### Calculated maximum atomic spin moment, distance to the site's neighbours and change in volume per atom of point defects in crystals that contain oxygen

Using r2SCAN as implemented in VASP 6.6.1, we computed the maximum atomic spin moment, distance to the site's neighbours and change in volume per atom of 15 point defects in crystals that contain oxygen. The table below summarizes these values.

| crystal | crystal structure | defect | max. spin moment of an atom (μB) | mean distance to neighbours (Å) | change in volume (%) |
|---|---|---|---|---|---|
| AlHO2 | Pa-3 | P-doped, cell of 32 atoms | 0.372 | 1.7578 | 13.64 |
| ZnSiO3 | R3m | 8.33% N | 0.561 | 1.8112 | 0.31 |
| CaRhO3 | Cmcm | 16.7% N | 0.289 | 1.8182 | 0.16 |
| VMnCuO4 | Cmcm | Ti-doped, cell of 28 atoms | 4.415 | 1.8335 | -0.37 |
| WO3 | P6/mmm | 16.7% Pt | 0.560 | 1.9226 | -0.14 |
| SiO2 | P3_221 | 16.7% Sb | 0.234 | 1.9738 | 6.52 |
| Mg2SiSnO6 | R3 | Ga-doped, cell of 40 atoms | 0.109 | 2.0093 | -1.20 |
| LaScAl2O6 | Imm2 | Sn-doped, cell of 40 atoms | 0.456 | 2.0249 | 3.21 |
| BiFeO3 | R3c | Ni-doped, cell of 30 atoms | 3.952 | 2.0398 | -1.09 |
| SnSiO4 | Cmmm | 6.25% N | 0.629 | 2.0577 | 0.93 |
| Mg2SiGeO6 | R3 | In-doped, cell of 40 atoms | 0.084 | 2.1072 | 4.33 |
| Mg3ZnO4 | P3m1 | Au-doped, cell of 32 atoms | 0.352 | 2.2199 | 2.03 |
| TiVO3 | R3c | 12.5% Pb | 2.357 | 2.4262 | 3.21 |
| SrO | rock salt | Si-doped, cell of 32 atoms | 0.488 | 2.8519 | 5.47 |
| BaCoO3 | P6_3/mmc | 16.7% Sr | 0.795 | 2.8525 | -1.48 |

The maximum atomic spin moment does not follow the distance to the site's neighbours in any evident way across this set.